Calculations with revPBE, performed in SIESTA 5.4.2, provide the minimum direct gap, mean nearest-neighbour distance and density of 13 crystals of three elements, which are shown in the table.

| crystal | structure | minimum direct gap (eV) | mean nearest-neighbour distance (Å) | density (g/cm³) |
|---|---|---|---|---|
| Cu2PbO2 | C2/c | 0.86 | 1.982 | 7.4 |
| LiTaO3 | R-3c | 3.24 | 2.010 | 7.0 |
| NaNbO3 | R3m | 3.28 | 2.047 | 4.2 |
| MgZnF4 | Cmmm | 5.19 | 2.068 | 3.7 |
| ZrHfO4 | I4_1/a | 4.29 | 2.077 | 7.9 |
| Sc3GaN4 | P-6m2 | 1.13 | 2.127 | 4.1 |
| SrTiO3 | cubic perovskite | 2.18 | 2.145 | 4.9 |
| GaB2As3 | Imm2 | 1.07 | 2.177 | 5.0 |
| Sc2InN3 | P-3m1 | 2.17 | 2.286 | 5.6 |
| GaAlP2 | P-4m2 | 1.82 | 2.400 | 3.1 |
| BaSrO2 | P4/mmm | 2.51 | 2.731 | 5.2 |
| YNiBi | half-Heusler | 0.54 | 2.817 | 8.6 |
| NaMgAs | P4/nmm | 0.91 | 2.842 | 2.8 |

Among the crystals in the table, YNiBi has the highest density, at 8.6 g/cm³, and NaMgAs the lowest, at 2.8 g/cm³. Sorting the crystals by mean nearest-neighbour distance reveals no consistent pattern in their density. Of the crystals listed, 3 contain gallium. Their mean density is 4.1 g/cm³, while the mean for all others is 5.7 g/cm³. Little separates NaNbO3 and ZrHfO4 in mean nearest-neighbour distance (2.047 Å and 2.077 Å), but their density clearly differs, at 4.2 g/cm³ and 7.9 g/cm³ respectively.

With revPBE, calculated volumes are usually a little larger than measured ones. The densities are correspondingly slightly too low.